For each of 8 crystals of three elements, the table gives mean nearest-neighbour distance and formation energy. Values are results of PBEsol calculations carried out with SIESTA.

| crystal | mean nearest-neighbour distance (Å) | formation energy (eV/atom) |
|---|---|---|
| ScGa3C (Pm-3m) | 2.3463 | 0.51 |
| TaNb3Bi4 (C2) | 2.8684 | 0.38 |
| ZnSiP2 (P3m1) | 2.2611 | -0.13 |
| SrAgBi (P6_3/mmc) | 3.0594 | -0.65 |
| TaNbN2 (C2) | 2.1989 | -1.57 |
| MgZn3O4 (P-4m2) | 1.9749 | -1.84 |
| MgZnO2 (Pmmn) | 2.1124 | -2.21 |
| LiLaO2 (R-3m) | 1.9599 | -2.83 |

The mean nearest-neighbour distance and the formation energy broadly rise together: a larger mean nearest-neighbour distance usually comes with a higher formation energy. A counterexample is SrAgBi against ScGa3C: its mean nearest-neighbour distance is larger (3.0594 Å against 2.3463 Å), but its formation energy of -0.65 eV/atom is lower than the 0.51 eV/atom of ScGa3C. For the 3 crystals in the table that contain oxygen, the formation energy averages -2.29 eV/atom. The remaining crystals average -0.29 eV/atom.